**Band gap, shear modulus, formation energy and transverse speed of sound across a set of crystals of three elements**

The table covers 8 crystals of three elements. For each one it lists the band gap, shear modulus, formation energy and transverse speed of sound, as calculated in CP2K with optB88-vdW.

| crystal | structure | band gap (eV) | shear modulus (GPa) | formation energy (eV/atom) | transverse speed of sound (km/s) |
|---|---|---|---|---|---|
| LaTlS2 | R-3m | 1.9 | 23 | −1.729 | 2.0 |
| LiInSe2 | P-4m2 | 1.1 | 15 | −0.897 | 1.8 |
| LaTlTe2 | R-3m | 0.9 | 17 | −1.188 | 1.6 |
| Si7Ge4Sn3 | Cm | 0.3 | 46 | 0.104 | 3.4 |
| CdGeAs2 | I-42d | 0.0 | 25 | −0.090 | 2.2 |
| Ca3Tl2Cd | P-3m1 | 0.0 | 19 | −0.475 | 1.8 |
| La2AlSi | Amm2 | 0.0 | 35 | −0.594 | 2.7 |
| Pt2NCl | P-4m2 | 0.0 | 34 | 0.221 | 1.7 |

Of all the crystals listed, Si7Ge4Sn3 has the highest transverse speed of sound (3.4 km/s) and LaTlTe2 the lowest (1.6 km/s). On the whole, shear modulus and transverse speed of sound move in the same direction here. Crystals with a higher shear modulus mostly show a higher transverse speed of sound.

A counterexample is Pt2NCl, which has a higher shear modulus than LaTlS2 (34 GPa against 23 GPa) and still a transverse speed of sound that is lower (1.7 km/s against 2.0 km/s). It helps to group the crystals. Those that contain thallium, 3 in all, have a mean transverse speed of sound of 1.8 km/s, while the others come to 2.4 km/s.